# Selected crystals that contain aluminium and their calculated maximum zone-centre phonon frequency without LO shift and volume per atom

The table below lists the maximum zone-centre phonon frequency without LO shift and volume per atom of 10 crystals that contain aluminium. All values were calculated with LDA in SIESTA.

```
crystal             max. phonon at Γ, no LO shift (cm⁻¹)  volume per atom (Å³)
Al2PN (R3m)                                          649                14.707
Al2NiRu (P4/mmm)                                     398                12.209
Al3Au (Cu3Au type)                                   309                15.770
AlSiTe (R-3m)                                        486                26.470
Al3AsP2 (I-4m2)                                      445                21.030
LiAl2Ni (Heusler)                                    494                12.064
Al2Cu2TeS3 (C2)                                      439                19.610
AlGa2As2P (I-4m2)                                    395                21.639
AlGaNi2 (Heusler)                                    322                11.377
AlBAs2 (R3m)                                         641                17.982
```

The maximum zone-centre phonon frequency without LO shift does not follow the volume per atom in any recognizable way across the crystals listed. A comparison of averages gives a mean volume per atom of 11.883 Å³ for the 3 crystals that contain nickel, against 19.601 Å³ for all other entries. The largest volume per atom in the table belongs to AlSiTe, with 26.470 Å³. The smallest volume per atom is that of AlGaNi2, with 11.377 Å³.